Table of distance to the site's neighbours and change in volume per atom for point defects in crystals that contain selenium

Each row of the table is one of 9 point defects in crystals that contain selenium. The columns hold distance to the site's neighbours and change in volume per atom. These were obtained from calculations with r2SCAN+D3(BJ)-ATM in the unnamed code.

```
crystal      crystal structure                                              defect  mean distance to neighbours (Å)  change in volume (%)
Ba3In2SeO5              P4/mmm                          Bi-doped, cell of 44 atoms                             3.90                 1.783
ZrHfTe2Se2                P3m1                                              25% Bi                             3.15                −0.497
Bi2Se3                    R-3m                          Ga-doped, cell of 35 atoms                             3.12                −0.032
TiSe2                CdI2 type                          Bi-doped, cell of 27 atoms                             2.95                 1.145
Ga4GeSb2Se               I-42m                          Bi-doped, cell of 40 atoms                             2.68                 0.518
CdAg2SnSeS3                 Cm                          Hg-doped, cell of 32 atoms                             2.60                 1.416
ZnCu2SiSe4                 I-4                          Ga-doped, cell of 32 atoms                             2.55                 1.407
RuPSe                   P2_1/c                                            12.5% Te                             2.53                 3.413
Ga2TeSe                    R3m  7.69% As, −0.5% biaxial strain in the (0001) plane                             2.45                −1.448
```

No clear tendency links the change in volume per atom to the distance to the site's neighbours in these data. The distance to the site's neighbours is largest for Bi-doped Ba3In2SeO5 (3.90 Å) and smallest for Ga2TeSe with 7.69% As (2.45 Å).